## Table: density and mean nearest-neighbour distance for crystals of space group P6_3mc that contain nitrogen

We ran PET-OMAD-S calculations in UPET 0.3.1 on 6 crystals of space group P6_3mc that contain nitrogen and collected their density and mean nearest-neighbour distance in the table below. The mean atomic mass is not a calculated result. It follows directly from the formula.

```
crystal  density (g/cm³)  mean nearest-neighbour distance (Å)  mean atomic mass (u)
NaSnN              4.966                                 2.30                    52
AlGa2N3            5.207                                 1.92                    35
Sc3GaN4            4.284                                 2.03                    33
CuCSN              3.042                                 1.47                    30
Al2BN3             3.286                                 1.72                    18
H4NF               1.029                                 1.15                     6
```

Where the mean atomic mass is higher, the density is usually higher too. An exception to watch for is NaSnN. Its mean atomic mass of 52 u is above the 35 u of AlGa2N3, and still its density (4.966 g/cm³) is lower than that of AlGa2N3 (5.207 g/cm³). The volume per atom of NaSnN is 17.36 Å³, against 11.08 Å³ for AlGa2N3. That is why NaSnN is the less dense of the two even though its atoms are heavier, as density is mean atomic mass divided by volume per atom. The highest density belongs to AlGa2N3, with 5.207 g/cm³, and the lowest density to H4NF, with 1.029 g/cm³.